Table of distance to the site's neighbours and change in volume per atom for point defects in crystals that contain palladium

The table lists distance to the site's neighbours and change in volume per atom for 15 point defects in crystals that contain palladium, calculated with r2SCAN in the unnamed plane-wave code.

| crystal | crystal structure | defect | mean distance to neighbours (Å) | change in volume (%) |
|---|---|---|---|---|
| Au2PdSn3 | P-3m1 | 25% Zn | 2.7757 | 0.90 |
| Co2NiPdGe4 | Pm | 25% Cu | 2.4520 | 1.22 |
| Ga3Pd7 | C2/m | 14.3% In | 2.8851 | 3.92 |
| PdPt3Si4 | Pm | Ga-doped, cell of 32 atoms | 2.6564 | 0.26 |
| La3Pd3As4 | I-43d | 16.7% Zn | 2.8056 | 0.13 |
| In7Pd3 | Im-3m | Au-doped, cell of 40 atoms | 2.8718 | 0.64 |
| ThPdSn | half-Heusler | 12.5% As | 2.9930 | -1.09 |
| Y3Pd4 | R-3 | Au-doped, cell of 28 atoms | 2.9785 | 0.60 |
| FePd3 | Cu3Au type | 25% Ni | 2.7253 | -0.62 |
| PdTe2 | CdI2 type | Cu-doped, cell of 27 atoms | 2.7188 | -0.44 |
| TaPd3 | I4/mmm | Ti-doped, cell of 36 atoms | 2.7793 | -0.25 |
| Mg4Pd3 | R-3 | Li-doped, cell of 28 atoms | 2.9924 | 1.14 |
| PdTe | NiAs type | 12.5% Bi | 3.1173 | 7.98 |
| ScPdSb | half-Heusler | Ti-doped, cell of 24 atoms | 2.6849 | -0.88 |
| ScPd6Sb | P4/mmm | Ga-doped, cell of 32 atoms | 2.7877 | -1.12 |

Sorting the entries by distance to the site's neighbours does not produce any recognizable order in change in volume per atom. Of all entries, PdTe with 12.5% Bi has the largest change in volume per atom, 7.98 %, and Ga-doped ScPd6Sb the smallest, -1.12 %.